**Calculated volume per atom and density for crystals that contain zirconium**

For 9 crystals that contain zirconium the volume per atom and density were computed with RPBE, using the unnamed code, and the results are listed below. The mean atomic mass is listed for reference. It is fixed by the formula rather than computed. It is worth remembering that a calculation of this type cannot say whether a crystal can be made. Some of the ones listed here exist only on paper.

```
crystal          structure  mean atomic mass (u)  volume per atom (Å³)  density (g/cm³)
ZrTiNbN3              I4mm                  45.7                  11.1              6.8
Zr2CN                 R-3m                  52.1                  12.8              6.8
Zr2HfTi2NbN6          Amm2                  52.8                  11.3              7.8
ZrHfTiN3              I4mm                  59.9                  11.5              8.7
ZrTiGe                Cmcm                  70.6                  18.9              6.2
ZrCoAs            P4_2/mmc                  75.0                  17.8              7.0
ZrCoAs        half-Heusler                  75.0                  16.9              7.4
ZrCoAs              P4/nmm                  75.0                  18.4              6.8
ZrCoAs               P-42m                  75.0                  17.7              7.0
```

At the top end of the volume per atom column sits ZrTiGe with 18.9 Å³. At the bottom end sits ZrTiNbN3 with 11.1 Å³. On the whole, the volume per atom rises along with the mean atomic mass: where the mean atomic mass is higher, the volume per atom is usually larger too. ZrCoAs (half-Heusler) and ZrTiGe are a case where the trend breaks. Although ZrCoAs (half-Heusler) has the higher mean atomic mass, at 75.0 u versus 70.6 u, its volume per atom is smaller, at 16.9 Å³ versus 18.9 Å³. Among the crystals, 4 contain nitrogen. Their average volume per atom is 11.7 Å³, against 17.9 Å³ for the rest of the table.